The density and formation energy of 8 crystals that contain calcium were calculated with PBE in Quantum ESPRESSO 7.5, and the results are collected in the following table. We should add that calculations like these do not establish that all of the crystals can be made. Some of them exist only on paper.

```
crystal              density (g/cm³)  formation energy (eV/atom)
CaLa2TiO6 (R-3)                  5.5                     −3.2597
BaCa3Ti4O12 (Im-3m)              4.4                     −3.0812
CaGa5 (F-43m)                    5.2                     −0.1884
CaSi (NiAs type)                 2.3                     −0.0534
CaZn3Se4 (Amm2)                  4.1                     −0.9003
Ca2HN (P-3m1)                    2.4                     −0.7318
CaGaGeH (P3m1)                   4.3                     −0.4348
BaCaZr2O6 (I-42m)                5.3                     −3.2504
```

Of all the crystals in the table, CaSi has the highest formation energy, −0.0534 eV/atom, and CaLa2TiO6 the lowest, −3.2597 eV/atom. As a rule, though not without exceptions, a higher density goes together with a lower formation energy in this table.

One exception is CaGa5 compared with CaZn3Se4. Its density of 5.2 g/cm³ exceeds the 4.1 g/cm³ of CaZn3Se4, while its formation energy of −0.1884 eV/atom is higher than the −0.9003 eV/atom of CaZn3Se4. Among the crystals, 3 contain oxygen. Their mean formation energy is −3.1971 eV/atom, against −0.4617 eV/atom for the others. Although the density of CaGa5 (5.2 g/cm³) is close to that of BaCaZr2O6 (5.3 g/cm³), the two crystals differ clearly in formation energy, with −0.1884 eV/atom and −3.2504 eV/atom.